This page collects calculated maximum zone-centre phonon frequency without LO shift, band gap and minimum optical phonon frequency for 8 crystals that contain silicon. The calculations used WC as implemented in GPAW.

```
crystal     structure  max. phonon at Γ, no LO shift (cm⁻¹)  band gap (eV)  min. optical phonon at Γ (cm⁻¹)
TiSiO4           Cmmm                                 848.4          1.087                           105.07
SiGe         wurtzite                                 406.6          0.351                            65.54
Si5Ge3           Amm2                                 483.9          0.274                            73.58
Si3Ge          P2_1/m                                 495.2          0.185                            58.97
TaPtSi   half-Heusler                                 246.3          0.000                           170.83
In2Si    antifluorite                                 178.7          0.000                           106.92
CrSi2        fluorite                                 320.6          0.000                           248.10
TaNiSi   half-Heusler                                 307.3          0.000                           238.17
```

Crystals with a larger band gap mostly have a higher maximum zone-centre phonon frequency without LO shift as well. An exception appears with SiGe, whose band gap of 0.351 eV exceeds that of Si3Ge (0.185 eV). Its maximum zone-centre phonon frequency without LO shift, 406.6 cm⁻¹, is nevertheless lower than that of Si3Ge, 495.2 cm⁻¹.

Calculations with WC usually yield band gaps that are smaller than measured.